# Electron affinity and ionisation energy for a set of films with (110) faces

The electron affinity and ionisation energy shown below were computed for 8 films with (110) faces using LDA in VASP. Structural relaxation had been carried out beforehand with r2SCAN, and these structures were used without change.

| crystal | crystal structure | film | electron affinity (eV) | ionisation energy (eV) |
|---|---|---|---|---|
| BSbO4(110) | I4_1/amd | 6.7 Å | 6.863 | 8.35 |
| BAs(110) | zinc blende | 15.2 Å | 5.111 | 5.33 |
| BeSe(110) | zinc blende | 14.6 Å | 3.870 | 6.11 |
| KCl(110) | CsCl type | 13.2 Å | 1.634 | 5.78 |
| SnPbTe2(110) | P4/mmm | 12.7 Å | 3.857 | 4.57 |
| SnSiO4(110) | C222_1 | 15.4 Å | 6.019 | 8.58 |
| Ca2AuN(110) | Cmcm | 3.4 Å | 2.343 | 2.96 |
| Ca2AuBi(110) | Heusler | 10.6 Å | 3.455 | 3.58 |

In terms of ionisation energy, the table spans from Ca2AuN(110), at 2.96 eV, up to SnSiO4(110), at 8.58 eV. A larger electron affinity generally goes along with a higher ionisation energy in this set. Among the departures from this tendency is SnPbTe2(110). Its electron affinity of 3.857 eV exceeds the 1.634 eV of KCl(110), whereas its ionisation energy (4.57 eV) is lower than the 5.78 eV found for KCl(110).